The values below are calculated with revPBE in GPAW 26.7.0 and cover the maximum atomic spin moment, degree of spin polarisation near the Fermi level and density of states near the Fermi level of 11 crystals that contain manganese. All crystal structures are relaxed beforehand with PBE. The calculations do not produce the mean atomic mass, which follows from the chemical formula.

| crystal | structure | max. spin moment of an atom (μB) | mean atomic mass (u) | degree of spin polarisation (%) | DOS within 0.2 eV of the Fermi level (states/eV per atom) |
|---|---|---|---|---|---|
| Mn2NiAuBi2 | R3m | 4.0 | 130.58 | 57 | 0.2 |
| Mn2NiAuAs2 | R3m | 4.0 | 85.90 | 69 | 0.2 |
| MnWO4 | Cmmm | 3.8 | 50.46 | 51 | 0.3 |
| NbMn2AlS6 | R3 | 3.8 | 42.21 | 87 | 0.3 |
| MnAlAu2 | Heusler | 3.7 | 118.97 | 27 | 0.4 |
| MnAlGa2 | Heusler | 3.5 | 55.34 | 38 | 0.5 |
| MnCo2RuPb2 | P-3m1 | 3.4 | 114.71 | 17 | 0.6 |
| Mn6GePb | P4/mmm | 2.4 | 76.18 | 29 | 0.9 |
| Mn6GeSn | P4/mmm | 2.1 | 65.12 | 2 | 1.1 |
| MnCo2Pt | P4mm | 3.2 | 91.97 | 16 | 1.1 |
| MnFeCo2 | Cmm2 | 2.6 | 57.16 | 12 | 1.3 |

The data show a broad trend in which the density of states near the Fermi level is lower where the maximum atomic spin moment is larger. Compared with Mn6GePb, MnCo2Pt has a larger maximum atomic spin moment (3.2 μB against 2.4 μB) but a higher density of states near the Fermi level (1.1 states/eV per atom against 0.9 states/eV per atom), contrary to the trend. The 3 crystals that contain gold have a mean maximum atomic spin moment of 3.9 μB, and the others one of 3.1 μB.